The following data cover 9 point defects in crystals that contain scandium. For each crystal they give the maximum shift of a host atom and defect formation energy, calculated with SevenNet-l3i5 in SevenNet.

```
crystal	crystal structure	defect	max. shift of a host atom (Å)	defect formation energy (eV)
CuScO2	P6_3/mmc	Cu-on-Sc antisite, cell of 32 atoms	0.033	7.755
Sc2Ta2GaAs	F222	Sc-on-Ga antisite, cell of 36 atoms	0.058	2.349
Sc3In2N5	Immm	In-on-Sc antisite (site 2 of 2), cell of 30 atoms	0.059	4.745
YSc4InN6	Cmmm	In-on-Sc antisite (site 2 of 2), cell of 24 atoms	0.061	4.483
Sc3AlN4	C2/m	Al-on-Sc antisite (site 1 of 2), cell of 32 atoms	0.088	1.845
Sc2O3	C2/m	O vacancy (site 1 of 5), cell of 44 atoms	0.253	0.338
Ba2ScTaO6	P4/mmm	Sc-on-Ba antisite, cell of 30 atoms	0.326	0.150
Sc5GaN6	P-3m1	F interstitial, cell of 49 atoms	2.309	-1.022
ScAu3	P6_3/mmc	Sc interstitial, cell of 25 atoms	3.858	0.912
```

Where the defect formation energy is higher, the maximum shift of a host atom is usually smaller. One exception concerns the Sc interstitial in ScAu3 and the Sc-on-Ba antisite in Ba2ScTaO6. Of the two, the Sc interstitial in ScAu3 has the higher defect formation energy, at 0.912 eV compared with 0.150 eV. Its maximum shift of a host atom of 3.858 Å is nevertheless larger than the 0.326 Å found for the Sc-on-Ba antisite in Ba2ScTaO6. The Cu-on-Sc antisite in CuScO2 shows the highest defect formation energy in the table, with 7.755 eV. The F interstitial in Sc5GaN6 lies at the other end, with -1.022 eV.

Each defect is taken as neutral. Its energy is defined for atoms exchanged with the pure elements.